Table of band gaps for crystals that contain magnesium

The band gaps in this table belong to 14 crystals that contain magnesium and result from calculations with HSE06@PBE in GPAW. The structures come from an earlier relaxation with PBEsol, not with the method used here. You do not need a calculation for the mean atomic mass, since the formula already gives it.

\begin{tabular}{lrrr}
\hline
crystal & structure & mean atomic mass (u) & band gap (eV) \\
\hline
MgIn2O4 & Imma & 45 & 2.9 \\
Na2MgGeO4 & C2/m & 26 & 4.5 \\
NaMgSb & P4/nmm & 56 & 1.6 \\
MgZnSi2S6 & P1 & 34 & 3.7 \\
MgZnO2 & Pmc2\_1 & 30 & 3.9 \\
Mg2Cd4Te5Se & Cm & 101 & 1.8 \\
Mg2ZnO3 & P-3m1 & 27 & 5.0 \\
Mg3AsP & Pmm2 & 36 & 1.9 \\
MgHgTeSe & Pmm2 & 108 & 1.2 \\
MgCd5Te3Se3 & P3m1 & 101 & 1.0 \\
Mg2BeB2O6 & Pnn2 & 16 & 7.7 \\
MgZn4O5 & Cm & 37 & 2.9 \\
MgGeO3 & Cmcm & 29 & 4.5 \\
MgSiS3 & Cc & 30 & 3.7 \\
\hline
\end{tabular}

Sort the table by mean atomic mass, and the band gap mostly decreases along it. MgIn2O4 does not fit this tendency: its mean atomic mass is higher than that of Mg3AsP (45 u against 36 u), yet its band gap is larger, 2.9 eV against 1.9 eV. Of all entries, Mg2BeB2O6 shows the largest band gap (7.7 eV) and MgCd5Te3Se3 the smallest (1.0 eV).

Keep in mind that the calculations say nothing about whether each crystal can actually be made, and some exist only on paper.